## Calculation record: densities of states near the Fermi level of crystals that contain tungsten

Calculations with PBEsol in GPAW 26.7.0 gave the densities of states near the Fermi level of 18 crystals that contain tungsten, which the table reports. All calculations start from structures relaxed earlier with PBE. The column of mean atomic mass is derived from the formula alone.

| crystal | structure | DOS within 0.2 eV of the Fermi level (states/eV per atom) | mean atomic mass (u) |
|---|---|---|---|
| TiGa6W | C2/m | 0.281 | 81.3 |
| NbW3 | Cu3Au type | 1.478 | 161.1 |
| CrAgWS4 | P2/m | 0.339 | 67.4 |
| W3GePb5 | Fmm2 | 0.678 | 184.5 |
| Ta3AgW4 | Pm | 0.715 | 173.3 |
| TaW3 | Ama2 | 0.647 | 183.1 |
| WBrN | Cmmm | 0.671 | 92.6 |
| ReWO6 | P4/mmm | 0.163 | 58.3 |
| NbWO4 | Cmmm | 0.501 | 56.8 |
| W2Mo | Cmmm | 0.528 | 154.5 |
| CrCuWS4 | P2/m | 0.360 | 61.1 |
| NbW2 | I4/mmm | 0.407 | 153.5 |
| WTeSe6 | R-3 | 0.592 | 98.2 |
| TaNbW | P3m1 | 0.987 | 152.6 |
| Ta2W2C3N | Fmm2 | 0.385 | 97.5 |
| VW | CsCl type | 0.793 | 117.4 |
| V5W3Ge | Fmm2 | 1.042 | 97.7 |
| WC2 | P6_222 | 0.317 | 69.3 |

In most cases, a higher density of states near the Fermi level goes with a higher mean atomic mass. The tendency does not hold for V5W3Ge compared with TaW3. Although the density of states near the Fermi level of V5W3Ge is higher, at 1.042 states/eV per atom against 0.647 states/eV per atom, its mean atomic mass of 97.7 u is lower than the 183.1 u of TaW3.